**Calculated degree of spin polarisation near the Fermi level, maximum atomic spin moment and Fermi velocity for crystals of the NiAs type**

The table below lists the degree of spin polarisation near the Fermi level, maximum atomic spin moment and Fermi velocity of 6 crystals of the NiAs type, calculated with rSCAN in VASP. The structures used here come from an earlier relaxation with r2SCAN.

| crystal | degree of spin polarisation (%) | max. spin moment of an atom (μB) | mean Fermi velocity (×10⁵ m/s) |
|---|---|---|---|
| CoNi | 72.65 | 1.866 | 3.460 |
| CoCu | 47.96 | 1.873 | 5.029 |
| MnP | 33.51 | 3.050 | 4.378 |
| MnAs | 12.01 | 3.748 | 5.597 |
| MnSb | 3.60 | 3.841 | 5.765 |
| MnBi | 17.97 | 4.050 | 6.833 |

The Fermi velocity mostly rises along with the maximum atomic spin moment. MnP does not fit this tendency. Its maximum atomic spin moment is larger than that of CoCu (3.050 μB against 1.873 μB), yet its Fermi velocity is lower (4.378 ×10⁵ m/s against 5.029 ×10⁵ m/s). The highest Fermi velocity belongs to MnBi, and the lowest to CoNi.